Below are 15 crystals that contain tin. For each one, the table gives mean nearest-neighbour distance and minimum direct gap. The values come from HISS calculations in the unnamed code.

```
crystal             mean nearest-neighbour distance (Å)  minimum direct gap (eV)
SiGeSn2O8 (I-4m2)                                 1.736                     5.17
Cu2ZnSnSe4 (I-42m)                                2.449                     1.21
SnPb3Te4 (C2/m)                                   3.207                     0.96
Sn2Pb3S5 (R-3m)                                   2.939                     0.44
SnPb3S4 (C2/m)                                    2.932                     0.63
Cu2ZnSnSe4 (I-4)                                  2.453                     1.42
SnO2 (rutile)                                     2.041                     4.39
CdAg2SnTe3S (Cc)                                  2.603                     1.00
MgAg2SnTe3S (Cc)                                  2.590                     1.23
Cu2ZnSnS4 (I-4)                                   2.339                     2.10
Ag2HgSnTe3S (Cc)                                  2.604                     0.68
SnPb3Se4 (C2/m)                                   3.036                     0.55
SnS (Pnma)                                        2.614                     1.97
Sn2Pb3Se5 (R-3m)                                  3.040                     0.37
Zn2SiSnO6 (R3)                                    1.849                     5.48
```

There is a tendency here. A larger minimum direct gap mostly means a smaller mean nearest-neighbour distance. Compare SnPb3Te4 with Sn2Pb3S5. SnPb3Te4 has the larger minimum direct gap: 0.96 eV against 0.44 eV. Its mean nearest-neighbour distance is larger, though: 3.207 Å against 2.939 Å. SnS versus Cu2ZnSnSe4 (I-42m) is likewise an exception. Minimum direct gap: 1.97 eV for SnS, 1.21 eV for Cu2ZnSnSe4 (I-42m). So SnS has the larger minimum direct gap. Mean nearest-neighbour distance: 2.614 Å for SnS, 2.449 Å for Cu2ZnSnSe4 (I-42m). So its mean nearest-neighbour distance is larger. Now a series with one element going down a group: SnPb3S4 0.63 eV, SnPb3Se4 0.55 eV, SnPb3Te4 0.96 eV. The minimum direct gap does not change in one direction.